### Computed Fermi velocity and maximum atomic spin moment for crystals of two elements

Below are 6 crystals of two elements with their Fermi velocity and maximum atomic spin moment. The values come from calculations with PBE, run in PySCF. The structures were not relaxed with the method used here. They were relaxed with LDA first.

```
crystal           mean Fermi velocity (×10⁵ m/s)  max. spin moment of an atom (μB)
GdAg (CsCl type)                             4.5                               7.5
GdSb (rock salt)                             7.7                               7.0
EuGe2 (P6/mmm)                               5.9                               7.0
TbAs (rock salt)                             4.0                               6.8
DyAs (rock salt)                             0.7                               5.0
ErAs (rock salt)                             0.3                               2.7
```

Most pairs of crystals follow one pattern. The one with the higher Fermi velocity also has the larger maximum atomic spin moment. This does not hold for GdSb and GdAg. GdSb has the higher Fermi velocity of the two, 7.7 ×10⁵ m/s against 4.5 ×10⁵ m/s. Its maximum atomic spin moment of 7.0 μB is smaller than the 7.5 μB of GdAg.